Each row of the table belongs to one of 8 point defects in crystals that contain oxygen and shows its maximum gap near the Fermi level and maximum atomic spin moment, as VASP calculates them with HSEsol. Before these calculations, the crystal structures were relaxed with PBEsol.

| crystal | crystal structure | defect | max. gap near the Fermi level (eV) | max. spin moment of an atom (μB) |
|---|---|---|---|---|
| BaZrO3 | cubic perovskite | 16.7% N | 1.968 | 0.6 |
| InGaZnO4 | R3m | In vacancy, cell of 27 atoms | 1.625 | 0.5 |
| MgZnO2 | P3m1 | Zn vacancy (site 2 of 2), cell of 31 atoms | 2.356 | 0.5 |
| ZnSiO3 | Imm2 | Zn vacancy, cell of 29 atoms | 3.739 | 0.4 |
| LiCoO2 | R-3m | H interstitial, cell of 29 atoms | 2.268 | 0.4 |
| Al2O3 | R-3 | Al vacancy (site 1 of 3), cell of 69 atoms | 6.290 | 0.3 |
| Sc2Si2O7 | C2/m | 25% Mg | 5.677 | 0.2 |
| Y3ScO6 | P3m1 | Cl-doped, cell of 30 atoms | 4.213 | 0.1 |

Of all entries, the Al vacancy in Al2O3 has the largest maximum gap near the Fermi level, at 6.290 eV, and the In vacancy in InGaZnO4 the smallest maximum gap near the Fermi level, at 1.625 eV. In most cases, a crystal with a larger maximum atomic spin moment shows a smaller maximum gap near the Fermi level.

The Al vacancy in Al2O3 runs against this tendency: its maximum atomic spin moment is larger than that of Cl-doped Y3ScO6 (0.3 μB against 0.1 μB), yet its maximum gap near the Fermi level is larger (6.290 eV against 4.213 eV). Crystals that contain zinc, 3 in this table, reach a mean maximum gap near the Fermi level of 2.573 eV, while the others average 4.083 eV.